# Crystals of space group P-62m, with calculated lattice parameter c and mean nearest-neighbour distance

The table below lists the lattice parameter c and mean nearest-neighbour distance of 15 crystals of space group P-62m, all calculated with LDA in the unnamed code.

\begin{tabular}{lrr}
\hline
crystal & c (Å) & mean nearest-neighbour distance (Å) \\
\hline
TaP & 3.1936 & 2.4021 \\
CoP6Te2 & 3.0518 & 2.4535 \\
TaC & 2.9743 & 2.1407 \\
NiPdSi & 3.4254 & 2.3317 \\
CoPdSi & 3.5776 & 2.3022 \\
PdPtSi & 3.5548 & 2.4197 \\
TaN & 2.8764 & 2.0635 \\
NbN & 2.8717 & 2.0644 \\
CoSb6Se2 & 3.7698 & 2.8259 \\
Pd2Si & 3.4241 & 2.4344 \\
CoSb6S2 & 3.7303 & 2.7995 \\
PdIrSi & 3.6648 & 2.3942 \\
CoSb6Te2 & 3.8880 & 2.8594 \\
CoAs6Te2 & 3.6564 & 2.6080 \\
NbMnGe & 3.5055 & 2.4572 \\
\hline
\end{tabular}

Taken as a whole, the entries with a larger lattice parameter c also show a larger mean nearest-neighbour distance in most cases. A case that does not fit is the comparison of CoPdSi (lattice parameter c 3.5776 Å, mean nearest-neighbour distance 2.3022 Å) with CoP6Te2 (lattice parameter c 3.0518 Å, mean nearest-neighbour distance 2.4535 Å), where the larger lattice parameter c is accompanied by a smaller mean nearest-neighbour distance. In the sequence CoP6Te2 3.0518 Å, CoAs6Te2 3.6564 Å, CoSb6Te2 3.8880 Å, where a single element descends its group, each step increases the lattice parameter c. A mean lattice parameter c of 3.0148 Å is found for the 3 crystals that contain tantalum, against 3.5100 Å for all other entries.